# Calculated heat capacity at 300 K and density of crystals that contain iodine

Calculated with PBEsol in VASP 6.6.1, the heat capacity at 300 K and density of 9 crystals that contain iodine are set out below.

| crystal | structure | isobaric heat capacity at 300 K (J/(K·mol of atoms)) | density (g/cm³) |
|---|---|---|---|
| Rb4IBr3 | Pm-3m | 26.30 | 3.457 |
| LiI | wurtzite | 23.41 | 3.495 |
| LiI | zinc blende | 23.41 | 3.501 |
| RbI | rock salt | 26.32 | 3.626 |
| BaICl | P4/nmm | 25.49 | 4.878 |
| Cu2IBr | P-4m2 | 24.57 | 5.766 |
| CuI | zinc blende | 24.69 | 6.024 |
| Cu2HgI4 | P-42m | 24.69 | 6.171 |
| TlI | rock salt | 26.29 | 6.743 |

At 6.743 g/cm³, the density of TlI is the highest in the table. The density of Rb4IBr3, at 3.457 g/cm³, is the lowest. Within this set of crystals, the heat capacity at 300 K cannot be read off from the density. Averaged over the 3 crystals that contain copper, the density is 5.987 g/cm³. For the others the mean is 4.283 g/cm³.